# Effective electron mass and band gap of crystals that contain aluminium

The table lists effective electron mass and band gap for 12 crystals that contain aluminium, calculated with r2SCAN in GPAW 26.7.0.

| crystal | structure | electron mass (mₑ) | band gap (eV) |
|---|---|---|---|
| Sc2AlInO6 | R3 | 0.53 | 4.591 |
| Al3GaInAs5 | Pm | 0.10 | 1.273 |
| Al3In3WO12 | R3 | 0.39 | 3.489 |
| YSc4Al2N7 | Cm | 0.41 | 0.859 |
| LaYAl2O6 | Imm2 | 0.76 | 4.658 |
| Sc3AlIn2N6 | Cm | 0.52 | 1.799 |
| Al6AsP5 | C222 | 0.32 | 1.820 |
| AlGaIn2As4 | P-42m | 0.06 | 0.756 |
| YAl3O6 | R3 | 0.48 | 5.917 |
| AlInP2 | P3m1 | 0.36 | 1.794 |
| AlB2N3 | Cmc2_1 | 0.84 | 5.034 |
| Al2Ga2InAs5 | Cm | 0.08 | 1.306 |

The band gap ranges from 0.756 eV for AlGaIn2As4 to 5.917 eV for YAl3O6. Band gap and effective electron mass tend to rise together. The trend does not hold for Al6AsP5 and YSc4Al2N7. Al6AsP5 has the larger band gap, 1.820 eV against 0.859 eV, but its effective electron mass is smaller, 0.32 mₑ against 0.41 mₑ. Mean band gap: 4.664 eV for the 4 crystals that contain oxygen, 1.830 eV for the rest.